Elastic constant C11, minimum optical phonon frequency and longitudinal speed of sound in crystals that contain tantalum

This entry lists 7 crystals that contain tantalum together with their elastic constant C11, minimum optical phonon frequency and longitudinal speed of sound, which I obtained from PBE calculations in the unnamed plane-wave code.

```
crystal     structure  C11 (GPa)  min. optical phonon at Γ (cm⁻¹)  longitudinal speed of sound (km/s)
Ta5W2C7          R-3m      592.1                            43.09                               6.378
TaRu3      Cu3Au type      392.3                           116.40                               5.766
TaRh3      Cu3Au type      412.2                           121.29                               5.819
Li2TaSbO6          R3      251.3                           154.63                               6.505
TaCo3      Cu3Au type      381.8                           165.85                               5.938
TaNb5N6         P-62m      578.6                           182.34                               8.125
TaVC2          P4/mmm      588.2                           197.44                               7.579
```

Where the minimum optical phonon frequency is higher, the longitudinal speed of sound tends to be higher too, with some exceptions. TaRh3 does not fit this: its minimum optical phonon frequency is higher than that of Ta5W2C7 (121.29 cm⁻¹ against 43.09 cm⁻¹), yet its longitudinal speed of sound is lower (5.819 km/s against 6.378 km/s). In this set the minimum optical phonon frequency is lowest for Ta5W2C7 (43.09 cm⁻¹) and highest for TaVC2 (197.44 cm⁻¹).